All 8 films with (010) faces in the table were run through UPET with PET-OMat-S to obtain their surface energy and mean nearest-neighbour distance.

```json
[
  {"crystal": "TaNbC2(010)", "crystal structure": "C2/m", "film": "9.5 Å", "surface energy (J/m²)": 2.807, "mean nearest-neighbour distance (Å)": 2.1750},
  {"crystal": "BiSb3Te5Se(010)", "crystal structure": "Cm", "film": "6.4 Å", "surface energy (J/m²)": 0.258, "mean nearest-neighbour distance (Å)": 2.8363},
  {"crystal": "Ta2W3(010)", "crystal structure": "Fmmm", "film": "6.8 Å", "surface energy (J/m²)": 2.882, "mean nearest-neighbour distance (Å)": 2.7378},
  {"crystal": "FeNiF4(010)", "crystal structure": "Cmmm", "film": "10.1 Å", "surface energy (J/m²)": 0.607, "mean nearest-neighbour distance (Å)": 2.0070},
  {"crystal": "MnWSi2(010)", "crystal structure": "Amm2", "film": "6.0 Å", "surface energy (J/m²)": 2.208, "mean nearest-neighbour distance (Å)": 2.4030},
  {"crystal": "W3Mo2(010)", "crystal structure": "Fmmm", "film": "6.7 Å", "surface energy (J/m²)": 3.055, "mean nearest-neighbour distance (Å)": 2.6808},
  {"crystal": "NiPdGe2(010)", "crystal structure": "Pmc2_1", "film": "6.0 Å", "surface energy (J/m²)": 1.256, "mean nearest-neighbour distance (Å)": 2.4398},
  {"crystal": "OsSbSe(010)", "crystal structure": "P2_1/c", "film": "12.6 Å", "surface energy (J/m²)": 0.966, "mean nearest-neighbour distance (Å)": 2.5040}
]
```

Looking down the surface energy column, the values run from 0.258 J/m² for BiSb3Te5Se(010) to 3.055 J/m² for W3Mo2(010). No clear relation between mean nearest-neighbour distance and surface energy shows up in this table. Among the 3 crystals that contain tungsten, the mean surface energy comes to 2.715 J/m², while the others have a mean of 1.179 J/m².